Minimum direct gap, effective electron mass and effective hole mass of crystals that contain gallium

Calculations with PBE+D3(BJ), run in GPAW, supply the minimum direct gap, effective electron mass and effective hole mass of the 16 crystals that contain gallium in the table. We take the geometries from an earlier relaxation with PBEsol. Unlike the other columns, the mean atomic mass needs no calculation, since the formula fixes it.

<table>
<tr><th>crystal</th><th>minimum direct gap (eV)</th><th>electron mass (mₑ)</th><th>mean atomic mass (u)</th><th>hole mass (mₑ)</th></tr>
<tr><td>Ga2CdSe4 (I-4)</td><td>1.487</td><td>0.141</td><td>81</td><td>0.289</td></tr>
<tr><td>AlGaIn2Se6 (Cm)</td><td>1.209</td><td>0.257</td><td>80</td><td>0.584</td></tr>
<tr><td>SrGa2As2 (P2_1/c)</td><td>1.346</td><td>0.317</td><td>75</td><td>0.562</td></tr>
<tr><td>ZnGa2Se4 (I-4)</td><td>1.575</td><td>0.139</td><td>74</td><td>0.282</td></tr>
<tr><td>Al3GaSb3As (Cm)</td><td>0.459</td><td>0.065</td><td>74</td><td>0.138</td></tr>
<tr><td>GaIn3P4 (Pmm2)</td><td>0.825</td><td>0.069</td><td>67</td><td>0.153</td></tr>
<tr><td>Ga2HgS4 (I-4)</td><td>1.752</td><td>0.198</td><td>67</td><td>0.400</td></tr>
<tr><td>AlGaIn6P8 (Pm)</td><td>0.842</td><td>0.115</td><td>65</td><td>0.207</td></tr>
<tr><td>Ga4In2AsP5 (Cm)</td><td>0.614</td><td>0.107</td><td>62</td><td>0.213</td></tr>
<tr><td>AlGa2As2P (C2)</td><td>1.347</td><td>0.097</td><td>58</td><td>0.183</td></tr>
<tr><td>GaInCu2S4 (I-4)</td><td>0.462</td><td>0.088</td><td>55</td><td>0.252</td></tr>
<tr><td>AlGa2InS6 (R3)</td><td>1.152</td><td>0.114</td><td>47</td><td>0.621</td></tr>
<tr><td>Al2Ga3InP6 (P-4m2)</td><td>1.499</td><td>0.344</td><td>47</td><td>0.265</td></tr>
<tr><td>AlGaCu2S4 (I-4)</td><td>1.265</td><td>0.184</td><td>44</td><td>0.511</td></tr>
<tr><td>AlGaInN3 (Cc)</td><td>1.773</td><td>0.189</td><td>42</td><td>0.469</td></tr>
<tr><td>GaN (wurtzite)</td><td>2.051</td><td>0.175</td><td>42</td><td>0.412</td></tr>
</table>

Al3GaSb3As has the smallest minimum direct gap of the set and GaN the largest, with 0.459 eV and 2.051 eV. Crystals with a larger effective electron mass tend to have a larger minimum direct gap as well. Compare AlGaIn2Se6 with ZnGa2Se4: the effective electron mass of AlGaIn2Se6, 0.257 mₑ, exceeds that of ZnGa2Se4, 0.139 mₑ, yet the minimum direct gap of AlGaIn2Se6, 1.209 eV, is smaller than the 1.575 eV of ZnGa2Se4.